Computed distance to the site's neighbours and substitution energy across point defects in crystals that contain tin

The table lists the distance to the site's neighbours and substitution energy of 10 point defects in crystals that contain tin, calculated with PET-OMAD-S in UPET.

```
crystal   crystal structure                      defect  mean distance to neighbours (Å)  substitution energy (eV)
SnGeSiC                 R3m   P-doped, cell of 28 atoms                           2.2426                    -1.212
AuPd2Sn2               P3m1  Al-doped, cell of 30 atoms                           2.6211                    -0.646
Si4Ge3Sn                R3m  Ga-doped, cell of 32 atoms                           2.3791                    -0.294
Au5Sn                   R32  Cu-doped, cell of 24 atoms                           2.8714                     0.082
Si5Sn3                   P1  As-doped, cell of 32 atoms                           2.6011                     0.286
CuAu5Sn6               C2/m  Cd-doped, cell of 36 atoms                           2.8870                     0.623
ZnSnAs2               I-42d  Cu-doped, cell of 32 atoms                           2.3553                     0.709
Ge2Sn                  P3m1   B-doped, cell of 24 atoms                           2.1856                     1.308
Si4SnC5                 R3m   B-doped, cell of 30 atoms                           1.9603                     1.499
Ba5Ga5Sn              P-6m2  Hf-doped, cell of 33 atoms                           3.3199                     1.716
```

Of all the entries, Hf-doped Ba5Ga5Sn has the largest distance to the site's neighbours, at 3.3199 Å. The smallest distance to the site's neighbours, 1.9603 Å, is found for B-doped Si4SnC5. No clear link between the substitution energy and the distance to the site's neighbours appears in these data.